Results for density, band gap and lattice parameter a of crystals of space group P6_3/mmc that contain indium

For 13 crystals of space group P6_3/mmc that contain indium, the density, band gap and lattice parameter a were calculated with LDA in CP2K, and the results are collected in the following table. LDA usually gives volumes slightly smaller than measured, and hence densities slightly too high.

<table>
<tr><th>crystal</th><th>density (g/cm³)</th><th>band gap (eV)</th><th>a (Å)</th></tr>
<tr><td>InNi2</td><td>9.822</td><td>0.000</td><td>4.21</td></tr>
<tr><td>In</td><td>7.673</td><td>0.000</td><td>3.27</td></tr>
<tr><td>Zr2InC</td><td>7.342</td><td>0.000</td><td>3.31</td></tr>
<tr><td>InTlS2</td><td>6.989</td><td>0.000</td><td>3.80</td></tr>
<tr><td>GaInO3</td><td>6.781</td><td>1.528</td><td>3.31</td></tr>
<tr><td>InCuO2</td><td>6.493</td><td>0.325</td><td>3.29</td></tr>
<tr><td>Ti2InC</td><td>6.476</td><td>0.000</td><td>3.08</td></tr>
<tr><td>AlInO3</td><td>5.892</td><td>2.353</td><td>3.24</td></tr>
<tr><td>InTe</td><td>5.833</td><td>0.203</td><td>4.27</td></tr>
<tr><td>InSe</td><td>5.656</td><td>0.279</td><td>3.98</td></tr>
<tr><td>ScInO3</td><td>5.538</td><td>2.409</td><td>3.40</td></tr>
<tr><td>InS</td><td>4.844</td><td>0.681</td><td>3.82</td></tr>
<tr><td>AlInS3</td><td>3.956</td><td>1.042</td><td>3.91</td></tr>
</table>

In the series InS 0.681 eV, InSe 0.279 eV, InTe 0.203 eV, in which a single element is replaced by the next one down its group, the band gap falls at each step. The density and the band gap are broadly related in the opposite sense, a higher density usually going with a smaller band gap. The tendency does not hold for GaInO3 and InTe. Here GaInO3 has the higher density (6.781 g/cm³, against 5.833 g/cm³ for InTe), but its band gap, 1.528 eV, is larger than the 0.203 eV found for InTe. Averaged over the 4 crystals that contain oxygen, the band gap amounts to 1.654 eV. For the rest of the table the corresponding mean is 0.245 eV. The comparison of AlInO3 with InTe is instructive. With a density of 5.892 g/cm³ and 5.833 g/cm³, respectively, the two are almost alike in this respect, but their band gaps of 2.353 eV and 0.203 eV are clearly distinct.